In the table, 7 crystals that contain lithium are listed together with their band gap and effective hole mass, obtained from PW91 calculations performed in FLEUR. The crystal structures used here had previously been relaxed with PBE.

```
crystal      structure  band gap (eV)  hole mass (mₑ)
Li4AsH          I4_1/a          0.990             1.0
Li3Bi         P6_3/mmc          0.460             0.2
SrLi4S2Br2      P4/mmm          2.671             1.0
SrLi4Te2Br2     P4/mmm          2.284             1.3
Li4PH           I4_1/a          1.216             1.3
LiAgCl2         Pmn2_1          2.382             1.9
LiAg3I4           C2/m          1.175             0.5
```

A broad positive relation between effective hole mass and band gap is observed: a larger effective hole mass mostly goes with a larger band gap. This does not hold for SrLi4Te2Br2 compared with SrLi4S2Br2. With a larger effective hole mass, 1.3 mₑ versus 1.0 mₑ, SrLi4Te2Br2 nonetheless has a smaller band gap, 2.284 eV versus 2.671 eV. The smallest band gap was calculated for Li3Bi, 0.460 eV, whereas SrLi4S2Br2 reaches the largest band gap in the set, 2.671 eV.